## Computed values of volume per atom and density in crystals that contain hafnium

UPET was used with PET-OMAD-S to calculate volume per atom and density. The calculations cover 11 crystals that contain hafnium. The table below gives the results. The mean atomic mass is not a calculated result. It follows directly from the chemical formula.

```
crystal	mean atomic mass (u)	volume per atom (Å³)	density (g/cm³)
HfTe2 (CdI2 type)	144.56	29.0	8.283
Zr3HfGa2 (Fmm2)	98.60	19.6	8.370
Hf2Cu (I4/mmm)	140.18	18.2	12.818
HfW2 (cubic Laves)	182.06	17.9	16.879
Hf3Zn4W3 (Amm2)	134.85	16.2	13.859
HfSn3F10 (Pmmm)	51.76	13.3	6.442
ZrHf2TiO8 (Immm)	52.01	11.9	7.243
Hf3TiO8 (C2/m)	59.28	11.8	8.314
HfGeO4 (I4_1md)	52.52	10.9	7.974
HfO2 (P4_2/nmc)	70.16	10.9	10.722
ZrHfGe2O8 (I-4)	45.25	10.3	7.291
```

The volume per atom is largest for HfTe2 (29.0 Å³) and smallest for ZrHfGe2O8 (10.3 Å³). As a rule, the volume per atom is larger in crystals whose mean atomic mass is higher. HfO2 and HfSn3F10 are an example of an exception. Although the mean atomic mass of HfO2 is higher, at 70.16 u against 51.76 u, its volume per atom is smaller, at 10.9 Å³ against 13.3 Å³. The mean volume per atom is 11.2 Å³ for the 5 crystals that contain oxygen and 19.0 Å³ for all others.